### Results for crystals of space group C2: formation energy and mean nearest-neighbour distance

In the table, calculated values of the formation energy and mean nearest-neighbour distance are given for 15 crystals of space group C2. The calculations were performed with Quantum ESPRESSO at the PBEsol level.

| crystal | formation energy (eV/atom) | mean nearest-neighbour distance (Å) |
|---|---|---|
| TaNbAl6 | -0.378 | 2.701 |
| In5Sb2As3 | -0.140 | 2.675 |
| Zr4Si7Ge | -0.661 | 2.642 |
| Ga2In4SbAs5 | -0.187 | 2.571 |
| ZrTi2VSi6Ge2 | -0.575 | 2.527 |
| Ga2In4As5P | -0.222 | 2.520 |
| Si3Ge5Pb2 | 0.157 | 2.465 |
| Al8CoCu3 | -0.237 | 2.444 |
| SiSe2 | -0.259 | 2.291 |
| TaNb7C4N4 | -0.824 | 2.219 |
| ZrTiNb4N6 | -1.466 | 2.144 |
| Li7Mn4IrO12 | -1.835 | 1.958 |
| ZrTi2O6 | -3.073 | 1.820 |
| Pb2CO6 | -0.922 | 1.732 |
| SiO2 | -2.843 | 1.621 |

Of all entries, TaNbAl6 has the largest mean nearest-neighbour distance and SiO2 the smallest, with 2.701 Å and 1.621 Å respectively. Where the mean nearest-neighbour distance is larger, the formation energy is mostly higher too. Not every pair fits. For TaNbAl6 the mean nearest-neighbour distance is 2.701 Å and the formation energy is -0.378 eV/atom. For Si3Ge5Pb2 they are 2.465 Å and 0.157 eV/atom. The formation energy of TaNbAl6 is lower, although its mean nearest-neighbour distance is larger.